Data on minimum optical phonon frequency and maximum zone-centre phonon frequency without LO shift for crystals that contain magnesium

The table below holds the minimum optical phonon frequency and maximum zone-centre phonon frequency without LO shift of 13 crystals that contain magnesium, obtained from PET-OMat-S calculations performed in UPET 0.3.1. The column of mean atomic mass is derived from the formula alone.

```
crystal	structure	mean atomic mass (u)	min. optical phonon at Γ (cm⁻¹)	max. phonon at Γ, no LO shift (cm⁻¹)
SrMgTeSe	R3m	79.6	82.05	228
MgHg3Te2Se2	P3m1	129.9	12.60	256
Mg2HgTe3	I-4m2	105.3	28.34	266
MgInNi2	Heusler	64.1	126.97	275
MgCdAsCl	P3m1	61.8	25.09	296
MgHg2S3	Imm2	86.9	28.78	328
Mg4PbBi2P2	P4/mmm	87.1	-58.30	342
Mg2ZrHfS6	R3	51.1	75.01	348
Ca2MgHgI2N2	Cmm2	73.4	47.56	529
Mg2Zn3CdO6	R3	37.8	78.14	562
MgSiO3	R3c	20.1	260.15	813
Mg3CdSi2Ge2N8	P1	31.2	125.21	874
Mg4SiSn3N8	P3m1	37.1	84.60	903
```

The highest maximum zone-centre phonon frequency without LO shift belongs to Mg4SiSn3N8 (903 cm⁻¹), the lowest to SrMgTeSe (228 cm⁻¹). A higher mean atomic mass mostly goes with a lower maximum zone-centre phonon frequency without LO shift. The trend does not hold for Mg4PbBi2P2 and MgInNi2. Although the mean atomic mass of Mg4PbBi2P2 is higher (87.1 u versus 64.1 u), its maximum zone-centre phonon frequency without LO shift, 342 cm⁻¹, is higher than that of MgInNi2, 275 cm⁻¹.

Negative entries in the phonon table denote imaginary frequencies, which indicate that the structure is not stable in this form.